Table of shear modulus and formation energy for crystals that contain niobium

The table lists the calculated shear modulus and formation energy of 17 crystals that contain niobium, obtained with PBEsol in the unnamed plane-wave code.

<table>
<tr><th>crystal</th><th>structure</th><th>shear modulus (GPa)</th><th>formation energy (eV/atom)</th></tr>
<tr><td>Sr2ScNbO6</td><td>P4/mmm</td><td>90.0</td><td>-3.1520</td></tr>
<tr><td>NbAlO4</td><td>Pnc2</td><td>80.3</td><td>-2.8578</td></tr>
<tr><td>NbInPb2O6</td><td>Amm2</td><td>32.0</td><td>-1.8257</td></tr>
<tr><td>Hf3NbN4</td><td>Pmmm</td><td>166.7</td><td>-1.7096</td></tr>
<tr><td>ZrHfNb2N4</td><td>I-4m2</td><td>144.3</td><td>-1.5338</td></tr>
<tr><td>Ta2Nb3CN4</td><td>I4/mmm</td><td>154.4</td><td>-1.0316</td></tr>
<tr><td>Li2TaNbSe6</td><td>R3</td><td>13.2</td><td>-0.7671</td></tr>
<tr><td>Nb4Si2CN</td><td>P-3m1</td><td>104.2</td><td>-0.7489</td></tr>
<tr><td>Zr2Nb2CN</td><td>P4mm</td><td>84.9</td><td>-0.7128</td></tr>
<tr><td>ZrTaNbVC4</td><td>R3m</td><td>204.6</td><td>-0.6607</td></tr>
<tr><td>Ti3NbGe2</td><td>I4mm</td><td>63.5</td><td>-0.6249</td></tr>
<tr><td>Ta2NbSi2Ge4</td><td>C222</td><td>128.5</td><td>-0.4295</td></tr>
<tr><td>NbWC</td><td>R3m</td><td>82.2</td><td>-0.2635</td></tr>
<tr><td>NbMn2Ge</td><td>Ama2</td><td>97.0</td><td>-0.1861</td></tr>
<tr><td>NbSi2</td><td>P6/mmm</td><td>49.0</td><td>-0.1769</td></tr>
<tr><td>NbCrC2</td><td>P4/mmm</td><td>179.8</td><td>-0.1520</td></tr>
<tr><td>NbMo</td><td>Cmme</td><td>87.3</td><td>-0.0653</td></tr>
</table>

The shear modulus ranges from 13.2 GPa for Li2TaNbSe6 to 204.6 GPa for ZrTaNbVC4. The data show no clear connection between the formation energy and the shear modulus. Crystals that contain zirconium (3 in the table) average 144.6 GPa in shear modulus, the others 94.9 GPa.